## Band gaps of crystals that contain iodine

We calculate the band gaps of 14 crystals that contain iodine with LDA in GPAW 26.7.0, and the following table reports the results. We take the crystal structures from relaxations carried out beforehand with PBE. The mean atomic mass does not come from the calculations. It follows directly from the formula. Not every crystal in this set is known to be makeable, since calculations of this kind do not decide the question. Some exist only on paper.

| crystal | structure | band gap (eV) | mean atomic mass (u) |
|---|---|---|---|
| AlI3O9 | P6_3 | 3.011 | 42.4 |
| GaI3O9 | P6_3 | 3.004 | 45.7 |
| Cs3Sb2I9 | P-3m1 | 1.497 | 127.5 |
| CsGeI2Br | Fmmm | 1.397 | 107.8 |
| Cs2TlBiI6 | Fm-3m | 1.277 | 144.1 |
| Cs2HgPdI6 | I4/mmm | 0.797 | 133.4 |
| Rb2HgPdI6 | I4/mmm | 0.773 | 123.9 |
| CsAuI3 | I4/mmm | 0.643 | 142.1 |
| Ag2IBr | Imma | 0.380 | 105.6 |
| InCuPI | I2_12_12_1 | 0.192 | 84.1 |
| CdHgAsI | R3m | 0.000 | 128.7 |
| Cs4SnPI3 | P-6m2 | 0.000 | 118.0 |
| CuRh2P2I2 | F-43m | 0.000 | 83.6 |
| Cs2AgSbI6 | P4/mmm | 0.000 | 125.7 |

A near match in mean atomic mass between Cs3Sb2I9 (127.5 u) and Cs2AgSbI6 (125.7 u) does not carry over to the band gap, which is 1.497 eV for the one and 0.000 eV for the other. We find no clear connection between the mean atomic mass and the band gap of these crystals. The 3 crystals that contain phosphorus have a mean band gap of 0.064 eV, the others one of 1.162 eV.